A comparison of density and mean nearest-neighbour distance across crystals that contain chlorine

Calculations with SevenNet-l3i5+D3(BJ) in SevenNet provide the density and mean nearest-neighbour distance of 13 crystals that contain chlorine, which are set out in the table below. The column of mean atomic masses stands apart from the rest, as these values follow from the formula rather than from the calculations.

| crystal | density (g/cm³) | mean atomic mass (u) | mean nearest-neighbour distance (Å) |
|---|---|---|---|
| Mg2PCl (R3m) | 2.000 | 28.76 | 2.4391 |
| K4NaCl5 (C2/m) | 2.063 | 35.66 | 2.9943 |
| CsInCl4 (P4_2/nmc) | 2.851 | 64.92 | 2.5824 |
| SnCl4 (P2/c) | 3.172 | 52.10 | 2.4206 |
| ZrHfCl4F4 (P2) | 3.625 | 48.75 | 2.1390 |
| YTaBr4Cl4 (P2) | 3.938 | 73.13 | 2.4717 |
| YBe2N2Cl (P-6m2) | 4.067 | 28.40 | 1.9965 |
| CdCl2 (P-3m1) | 4.091 | 61.10 | 2.6549 |
| CuSbCl2F2 (Pmn2_1) | 4.415 | 49.03 | 2.1481 |
| Cs2SnI4BrCl (I4mm) | 4.599 | 111.94 | 3.0213 |
| Hg3Sb2S2Cl8 (C2/m) | 4.991 | 79.53 | 2.5207 |
| Cd2I3Cl (R-3m) | 5.280 | 106.83 | 2.8829 |
| Ag2Bi2TeSCl4 (Amm2) | 6.222 | 93.52 | 2.7066 |

Of all the crystals listed, Cs2SnI4BrCl shows the largest mean nearest-neighbour distance (3.0213 Å), while the smallest mean nearest-neighbour distance belongs to YBe2N2Cl (1.9965 Å). In most cases, a crystal whose mean nearest-neighbour distance is larger than that of another also has the higher mean atomic mass of the two, though some pairs depart from this pattern.

K4NaCl5 runs against this tendency: its mean nearest-neighbour distance of 2.9943 Å is larger than that of YTaBr4Cl4 (2.4717 Å), yet its mean atomic mass, 35.66 u, is lower than the 73.13 u found for YTaBr4Cl4. K4NaCl5 and Cs2SnI4BrCl have nearly the same mean nearest-neighbour distance, 2.9943 Å and 3.0213 Å, yet their values of mean atomic mass differ clearly, at 35.66 u and 111.94 u.